The table lists transverse speed of sound, volume per atom and bulk modulus for 16 crystals of four elements, calculated with PBEsol in VASP.

| crystal | structure | transverse speed of sound (km/s) | volume per atom (Å³) | bulk modulus (GPa) |
|---|---|---|---|---|
| GaInB2N4 | I-4 | 4.960 | 8.92 | 246.44 |
| Sc2AlGaO6 | P-6m2 | 4.642 | 10.67 | 200.77 |
| NaLiN2O6 | R-3 | 2.894 | 10.80 | 36.05 |
| YScAl2O6 | P-3m1 | 4.692 | 11.00 | 194.91 |
| YSc4InN6 | Cm | 4.928 | 11.95 | 196.07 |
| HfZnGa2N4 | I-42m | 3.008 | 12.28 | 172.26 |
| Li2TaNbO6 | Pmm2 | 3.690 | 12.34 | 142.24 |
| SrCaNb2O6 | P4/mmm | 3.824 | 12.79 | 191.01 |
| MgV2ZnO6 | Amm2 | 3.037 | 13.88 | 123.92 |
| Sr2CaMoO6 | Fm-3m | 2.798 | 13.90 | 126.55 |
| Li2Zn2AsP | P-4m2 | 3.375 | 16.07 | 65.19 |
| CsZn4AsP2 | P4/mmm | 2.230 | 21.41 | 41.20 |
| Zn3CdHgS5 | R3m | 2.103 | 21.47 | 69.01 |
| GaInSbP | R3m | 2.450 | 26.89 | 58.21 |
| Cs2ScAgCl6 | P4/mmm | 1.874 | 28.30 | 23.30 |
| CsSnICl2 | P4/mmm | 1.556 | 38.05 | 22.98 |

The highest transverse speed of sound belongs to GaInB2N4 (4.960 km/s), the lowest transverse speed of sound to CsSnICl2 (1.556 km/s). On the whole, transverse speed of sound follows bulk modulus: the higher the bulk modulus, the higher the transverse speed of sound, with exceptions. One exception: the bulk modulus of Zn3CdHgS5 is higher than that of NaLiN2O6, 69.01 GPa against 36.05 GPa, yet its transverse speed of sound, 2.103 km/s, is lower than 2.894 km/s. Sr2CaMoO6 is another exception: its bulk modulus is higher than that of Li2Zn2AsP (126.55 GPa against 65.19 GPa), yet its transverse speed of sound is lower (2.798 km/s against 3.375 km/s). Mean transverse speed of sound: 1.887 km/s for the 3 crystals that contain caesium, 3.569 km/s for the others.